The table below gives electron affinity, mean nearest-neighbour distance, ionisation energy and minimum direct gap for 12 films that contain bismuth. All values were obtained from HSE06 calculations carried out in the unnamed code.

```
crystal,crystal structure,film,electron affinity (eV),mean nearest-neighbour distance (Å),ionisation energy (eV),minimum direct gap (eV)
GaBiTeO6(11-20),P312,10.4 Å,4.253,1.9257,7.8,3.71
LaBiO4(001),C2/c,4.1 Å,4.194,2.1279,6.8,2.57
BiVO4(100),I4_1/amd,7.3 Å,3.747,1.7775,8.2,4.47
Bi2SO2(100),Pnnm,5.7 Å,3.737,2.2626,5.8,2.30
NbBiO4(110),Cmc2_1,3.8 Å,3.503,1.9447,7.9,4.40
Sr2ScBiO6(11-20),R-3,5.8 Å,3.322,2.0781,6.3,3.09
SrAgBiSe3(010),P2_1/m,4.2 Å,3.186,2.6999,5.6,2.50
InBiO3(11-20),R3c,8.8 Å,3.150,2.0935,6.8,3.71
Bi2SeO6(110),Ccce,5.3 Å,2.767,1.8534,7.2,4.42
Sr2ZnBiP(010),P2_1/m,4.5 Å,2.724,2.5605,4.3,1.66
GaBiO3(001),Pcca,14.9 Å,2.416,1.8959,5.4,3.01
LaBiTeO2(100),I4mm,8.1 Å,2.111,2.3704,4.2,2.07
```

Of all entries, BiVO4(100) shows the highest ionisation energy and LaBiTeO2(100) the lowest, at 8.2 eV and 4.2 eV respectively. A larger minimum direct gap is mostly accompanied by a higher ionisation energy in this set, though not in every case. GaBiO3(001) runs against this trend. Its minimum direct gap is larger than that of Bi2SO2(100) (3.01 eV against 2.30 eV), yet its ionisation energy is lower (5.4 eV against 5.8 eV). A mean ionisation energy of 5.4 eV is found for the 3 crystals that contain strontium, compared with 6.7 eV for the rest.